The table lists 14 crystals that contain oxygen with their band gap and effective electron mass, calculated with AM05 in VASP. Prior to these calculations, all structures had been relaxed with PBE.

```
crystal	structure	band gap (eV)	electron mass (mₑ)
BaSr2Sn3O9	P-3m1	0.789	0.2
Mg3ZnCd2O6	C2/m	1.366	0.2
Na6CuAuO4	Cmmm	1.525	1.0
Ti3N2O3	Cmc2_1	1.734	1.3
BaNaCuO2	C2/c	1.752	0.9
Si2GeSnO8	P2/m	2.146	0.3
LiV2HO6	R3	2.165	2.3
KNbO3	R3m	2.424	0.9
Ge2N2O	Cmc2_1	2.507	0.3
Lu2Si3N4O3	P-42_1m	2.602	0.5
ScPb2SbO6	Imm2	2.799	0.4
LuGaO3	Imm2	2.993	0.3
Si3GeO8	Immm	3.407	0.4
HfSi2O6	C222	5.021	0.6
```

- Band gap: maximum for HfSi2O6 (5.021 eV), minimum for BaSr2Sn3O9 (0.789 eV).
- No clear relation between the band gap and the effective electron mass is seen in this table.
- The 4 crystals that contain silicon have a mean band gap of 3.294 eV, the others one of 2.005 eV.
- For Si2GeSnO8 and LiV2HO6, the band gaps nearly coincide at 2.146 eV and 2.165 eV, whereas the effective electron mass is 0.3 mₑ for Si2GeSnO8 and 2.3 mₑ for LiV2HO6.